# Table of band gap and effective hole mass for crystals of space group C2/m that contain oxygen

Listed below are 11 crystals of space group C2/m that contain oxygen and their band gap and effective hole mass, each computed in VASP 6.6.1 with PBEsol.

| crystal | band gap (eV) | hole mass (mₑ) |
|---|---|---|
| K2WO4 | 4.54 | 3.045 |
| Al2AgAuO4 | 1.02 | 0.466 |
| Ga4SiO8 | 2.59 | 3.382 |
| BaZr2O5 | 3.12 | 3.443 |
| Tl2TeO3 | 2.15 | 0.993 |
| Ge3SnO8 | 1.21 | 1.327 |
| TaPb2BiO6 | 1.62 | 0.472 |
| SrCaO4 | 2.91 | 1.275 |
| Ca6Si2SO | 0.57 | 0.199 |
| MoPb2O5 | 2.65 | 2.030 |
| Y2Hf2O7 | 4.33 | 1.634 |

The band gaps roughly follow the effective hole masses, with the larger band gaps found mostly among the crystals of larger effective hole mass. Compare Ga4SiO8 and Y2Hf2O7: the effective hole mass is larger for Ga4SiO8 (3.382 mₑ against 1.634 mₑ), whereas the band gap of Ga4SiO8 is smaller (2.59 eV against 4.33 eV). This does not follow the tendency.